This table holds calculated volumes per atom for 11 crystals that contain tellurium. The method was MS2, run in VASP 6.6.1. The mean atomic mass is not a calculated result. It follows directly from the formula.

```
crystal     structure  volume per atom (Å³)  mean atomic mass (u)
MgTe         wurtzite                  33.7                 75.95
MgHgTeSe         Pmm2                  30.7                107.87
HgPbTe2        P4/mmm                  30.3                165.75
Cd5HgTe3S3       P3m1                  29.9                103.47
MgMnTeSe         Pmm2                  28.4                 71.45
ZnTe              R3m                  28.0                 96.49
GeTe        rock salt                  25.6                100.11
Ge4Te3S         Pm-3m                  24.3                 88.17
Ge4TeS3         Pm-3m                  21.4                 64.29
K3NaTe2O6         P-3                  18.5                 40.96
Ba2MnTeO6       Fm-3m                  13.8                 55.32
```

Compare the volume per atom with the mean atomic mass. In most cases the crystal whose volume per atom is larger also has the higher mean atomic mass. MgTe is an exception. Its volume per atom is larger than that of Cd5HgTe3S3 (33.7 Å³ against 29.9 Å³). Yet its mean atomic mass is lower: 75.95 u against 103.47 u.

Likewise, compare MgMnTeSe with GeTe. With 28.4 Å³, MgMnTeSe has the larger volume per atom, while GeTe has 25.6 Å³. Still, the mean atomic mass of MgMnTeSe is lower: 71.45 u, whereas GeTe has 100.11 u. MgTe has the largest volume per atom in the table, at 33.7 Å³. Ba2MnTeO6 has the smallest volume per atom, at 13.8 Å³.